Given below are band gap and electron affinity of 6 films that contain zinc, as calculated with WC using SIESTA 5.4.2. The crystal structures had been relaxed with a different method, r2SCAN, before these calculations.

```
crystal          crystal structure    film  band gap (eV)  electron affinity (eV)
Zn5Te4Se(11-20)                R3m   4.2 Å           2.77                    2.78
MgZnO2(010)                 Pmc2_1   5.6 Å           2.29                    3.04
ZnIn4P4S(11-20)                R3m   6.2 Å           0.73                    4.52
Mg4ZnO5(100)                  C2/m  12.9 Å           0.28                    3.80
ZnSnAsP(010)                    Cc   4.1 Å           1.05                    4.15
MgZn4Te5(11-20)                R3m   6.5 Å           1.85                    3.51
```

Of all entries, ZnIn4P4S(11-20) has the largest electron affinity (4.52 eV) and Zn5Te4Se(11-20) the smallest (2.78 eV). A tendency is seen: as the band gap rises, the electron affinity mostly falls. Against this trend, the electron affinity of ZnIn4P4S(11-20) (4.52 eV) is larger than that of Mg4ZnO5(100) (3.80 eV), even though the band gap of ZnIn4P4S(11-20) (0.73 eV) is larger than that of Mg4ZnO5(100) (0.28 eV).